Crystals of four elements and their refractive index at 193 nm, shear modulus, Debye temperature and longitudinal speed of sound

In this section I turn to 7 crystals of four elements. Their refractive index at 193 nm, shear modulus, Debye temperature and longitudinal speed of sound, as listed below, come from calculations with r2SCAN that I carried out in VASP.

| crystal | refractive index at 193 nm | shear modulus (GPa) | elastic Debye temperature (K) | longitudinal speed of sound (km/s) |
|---|---|---|---|---|
| GaInAg2S4 (I-42m) | 2.524 | 18.3 | 231.2 | 4.311 |
| AlGa2Ag3S6 (P31m) | 2.439 | 26.2 | 287.4 | 4.765 |
| Ti2SnPbO6 (I4mm) | 2.787 | 43.7 | 362.9 | 4.546 |
| TaNbIn2O8 (P2) | 2.117 | 72.5 | 460.8 | 6.270 |
| ZrTiPb2O6 (P4/mmm) | 2.630 | 94.7 | 477.7 | 6.152 |
| Ba2HfTiO6 (Fm-3m) | 2.948 | 112.5 | 543.0 | 6.696 |
| Ba2ZrTiO6 (P4/mmm) | 2.350 | 109.2 | 580.7 | 7.205 |

No crystal in the table exceeds Ba2HfTiO6 in refractive index at 193 nm (2.948), and none falls below TaNbIn2O8 (2.117). I have looked for a pattern linking refractive index at 193 nm and longitudinal speed of sound in these data and found none that is clear. The mean refractive index at 193 nm is 2.679 for the 4 crystals that contain titanium and 2.360 for all the others.